The values in the table were not taken from experiment but calculated with PBE in CP2K: they gave the band gaps of 15 crystals of space group R3 that contain sulfur. The calculations started from structures that had been relaxed with PBEsol. The mean atomic mass in the table was not a result of the calculations but followed directly from the formula. The calculations said nothing about whether every one of these crystals can be synthesised. Some are known only as predictions.

| crystal | mean atomic mass (u) | band gap (eV) |
|---|---|---|
| Ni3SeS | 57.42 | 0.0 |
| Pt3TeSe3S2 | 112.65 | 0.0 |
| Zr3TeSe3S2 | 78.03 | 0.2 |
| Li2WGeS6 | 46.27 | 0.0 |
| ScAlGaInS6 | 44.88 | 1.2 |
| Al2GaInS6 | 43.09 | 1.5 |
| Li2CrGeS6 | 33.09 | 0.0 |
| Li2TaNbS6 | 48.01 | 1.0 |
| TiNiBi2S6 | 71.69 | 0.0 |
| Sn3TeSe3S2 | 87.20 | 0.4 |
| Zn3SeS2 | 56.54 | 1.8 |
| MgZn5S6 | 45.30 | 2.4 |
| Li2WSnS6 | 50.88 | 0.6 |
| Mg3Zn3Se2S4 | 46.27 | 2.1 |
| Li2MoGeS6 | 37.48 | 0.0 |

- The band gap did not follow the mean atomic mass in any clear way here.
- The 3 crystals that contain zinc had a mean band gap of 2.1 eV, against 0.4 eV for the rest.
- For Ni3SeS and Zn3SeS2, the mean atomic mass hardly differed (57.42 u against 56.54 u), yet the band gap was 0.0 eV for the first and 1.8 eV for the second.